For 6 crystals of space group P4/mmm that contain oxygen, the density, Poisson's ratio and Debye temperature were calculated with PBE using Quantum ESPRESSO 7.5, and the results are collected in the table below.

| crystal | density (g/cm³) | Poisson's ratio | elastic Debye temperature (K) |
|---|---|---|---|
| Ba2NbAlO6 | 6.160 | 0.231 | 562 |
| Ba2AlSbO6 | 6.461 | 0.213 | 534 |
| Ba2ZrPbO6 | 7.083 | 0.253 | 431 |
| ZnCdO2 | 7.234 | 0.345 | 380 |
| ZrTiPb2O6 | 7.928 | 0.283 | 451 |
| ZrHfPb2O6 | 8.903 | 0.282 | 412 |

ZrHfPb2O6 has the highest density in the table, at 8.903 g/cm³, whereas the lowest density belongs to Ba2NbAlO6, at 6.160 g/cm³. The density and the Poisson's ratio broadly move together. A crystal with a higher density will usually have a higher Poisson's ratio, though not always.

Compare ZrHfPb2O6 with ZnCdO2: ZrHfPb2O6 has the higher density (8.903 g/cm³ against 7.234 g/cm³) but the lower Poisson's ratio (0.282 against 0.345). Averaged over the 3 crystals that contain barium, the density is 6.568 g/cm³. The remaining crystals average 8.022 g/cm³. As is usual for PBE, the volumes are likely to be a little too large and the densities correspondingly a little too small. These results do not show whether each crystal can be made, and a number of them are purely hypothetical.